**Table of calculated density, formation energy and mean nearest-neighbour distance for crystals of space group P6_3/mmc**

Calculations with PBEsol in CP2K were carried out for 11 crystals of space group P6_3/mmc. The table gives the resulting density, formation energy and mean nearest-neighbour distance. Mean atomic masses are included for reference. They follow from the formula and are not outputs of the calculations.

<table>
<tr><th>crystal</th><th>density (g/cm³)</th><th>mean atomic mass (u)</th><th>formation energy (eV/atom)</th><th>mean nearest-neighbour distance (Å)</th></tr>
<tr><td>Ti3AlC2</td><td>4.32</td><td>32</td><td>-0.859</td><td>2.2184</td></tr>
<tr><td>V2AlC</td><td>4.98</td><td>35</td><td>-0.582</td><td>2.1805</td></tr>
<tr><td>Ru2B3</td><td>8.36</td><td>47</td><td>-0.367</td><td>2.0498</td></tr>
<tr><td>Zr2SN2</td><td>5.60</td><td>49</td><td>-1.892</td><td>2.2644</td></tr>
<tr><td>BaNiS3</td><td>4.60</td><td>58</td><td>-1.025</td><td>2.4748</td></tr>
<tr><td>CsYO2</td><td>5.16</td><td>63</td><td>-2.485</td><td>2.4045</td></tr>
<tr><td>LuAl3</td><td>5.82</td><td>64</td><td>-0.401</td><td>2.8412</td></tr>
<tr><td>Ga3Ru2</td><td>8.81</td><td>82</td><td>-0.026</td><td>2.4727</td></tr>
<tr><td>NaAuTe</td><td>7.14</td><td>116</td><td>-0.482</td><td>2.9465</td></tr>
<tr><td>BaAgSb</td><td>6.45</td><td>122</td><td>-0.749</td><td>3.0791</td></tr>
<tr><td>Pt2Si</td><td>15.83</td><td>139</td><td>-0.449</td><td>2.5093</td></tr>
</table>

The formation energy ranges from -2.485 eV/atom for CsYO2 to -0.026 eV/atom for Ga3Ru2. A higher density mostly goes together with a higher formation energy in this table. The tendency does not hold for CsYO2 and Ti3AlC2: with 5.16 g/cm³ the density of CsYO2 is higher than the 4.32 g/cm³ of Ti3AlC2, while the formation energy of CsYO2, -2.485 eV/atom, is lower than that of Ti3AlC2, -0.859 eV/atom.